For each of 9 crystals of two elements, the workflow calculated the mean nearest-neighbour distance and elastic constant C12 with PBE+D3(BJ), using CP2K 2026.2. The results are collected in the following table.

| crystal | mean nearest-neighbour distance (Å) | C12 (GPa) |
|---|---|---|
| SnAs (rock salt) | 2.879 | 23.15 |
| InSb (zinc blende) | 2.846 | 32.59 |
| BaO (rock salt) | 2.798 | 39.85 |
| Bi2S3 (R-3m) | 2.792 | 27.89 |
| Ag2Hg (P6/mmm) | 2.788 | 88.72 |
| Sn2P (I4_1/amd) | 2.788 | 16.75 |
| SnC (zinc blende) | 2.198 | 83.09 |
| AlN (zinc blende) | 1.890 | 151.46 |
| Cu2O (Pn-3m) | 1.851 | 116.94 |

Of the crystals in the table, AlN has the highest elastic constant C12, at 151.46 GPa, and Sn2P the lowest elastic constant C12, at 16.75 GPa. Across the table, crystals with a higher elastic constant C12 mostly have a smaller mean nearest-neighbour distance, although the link is not strict. One exception is InSb compared with Sn2P. Although the elastic constant C12 of InSb is higher, at 32.59 GPa against 16.75 GPa, its mean nearest-neighbour distance of 2.846 Å is larger than the 2.788 Å of Sn2P.